This table lists the ionisation energy, electron affinity and band gap of 8 films that contain indium, calculated with PBEsol in VASP 6.6.1.

| crystal | crystal structure | film | ionisation energy (eV) | electron affinity (eV) | band gap (eV) |
|---|---|---|---|---|---|
| GaIn3N4(10-10) | – | 12 Å, Ga at the surface | 5.48 | 5.1 | 0.35 |
| GaInTe2(11-20) | R-3m | 4.3 Å | 5.22 | 4.8 | 0.44 |
| In2AsP(11-20) | R3m | 8.5 Å | 5.07 | 4.0 | 1.05 |
| In3Sb2P(11-20) | P3m1 | 8.9 Å | 4.77 | 3.9 | 0.85 |
| In5Sb3As2(11-20) | R3m | 9.0 Å | 4.70 | 3.9 | 0.76 |
| Al3InSb3As(11-20) | R3m | 8.7 Å | 4.69 | 4.2 | 0.49 |
| YIn2Cu3O6(010) | C2/m | 15.2 Å | 4.64 | 3.8 | 0.85 |
| KInS2(11-20) | R-3m | 5.8 Å | 4.58 | 2.9 | 1.71 |

Values of the band gap lie between 0.35 eV, for GaIn3N4(10-10), and 1.71 eV, for KInS2(11-20). The electron affinity and the band gap broadly move in opposite directions: where the electron affinity is larger, the band gap is usually smaller. The tendency does not hold for In2AsP(11-20) and In3Sb2P(11-20). Although the electron affinity of In2AsP(11-20) is larger (4.0 eV compared with 3.9 eV), its band gap, 1.05 eV, is larger than that of In3Sb2P(11-20), 0.85 eV.